**Computed mean nearest-neighbour distance, density and shear modulus for crystals that contain sulfur**

The table lists mean nearest-neighbour distance, density and shear modulus for 16 crystals that contain sulfur, calculated with PET-OMat-S+D3(BJ) in UPET 0.3.1. Mean atomic mass is not a calculated result. It follows from the formula.

```
crystal         structure  mean atomic mass (u)  mean nearest-neighbour distance (Å)  density (g/cm³)  shear modulus (GPa)
Al8Se5S3               Cm                 44.18                                2.376             3.13                   18
InBiS3                R3m                 84.00                                2.668             5.89                   16
Bi4Sb4Te3Se3S6         Pm                106.75                                2.806             6.46                   17
Ga6In6TeSe5S6        P31m                 75.92                                2.524             4.89                   15
Bi4Sb4Te5SeS6          Pm                111.61                                2.831             6.56                   14
Ga8Te4SeS3           P3m1                 77.71                                2.488             4.95                   17
Sn3Se4S2               Cm                 81.79                                2.658             5.48                   19
MoSeS               P-3m1                 68.99                                2.442             6.17                   34
WMoSe3S                Cm                 91.46                                2.487             7.87                   36
Se2S                   C2                 63.33                                2.260             4.31                   11
WMo3S8              P-6m2                 60.68                                2.400             5.75                   37
BiSbTe2S             C2/m                123.60                                2.950             6.86                   19
ZnCd3SeS3             R3m                 72.22                                2.436             4.90                   19
BiSb2AsS6              Cm                 71.98                                2.485             5.07                   12
ZnCd6S7             I-4m2                 68.88                                2.498             4.71                   18
Ca6SeS5             P-62m                 39.98                                2.831             2.86                   38
```

Ca6SeS5 has the highest shear modulus, 38 GPa. Se2S has the lowest, 11 GPa. The table gives no clear connection between mean atomic mass and shear modulus. The 3 crystals that contain molybdenum have a mean shear modulus of 36 GPa. The others average 18 GPa. The mean atomic mass of MoSeS and ZnCd6S7 is almost equal, 68.99 u and 68.88 u. Their shear modulus differs clearly: 34 GPa against 18 GPa.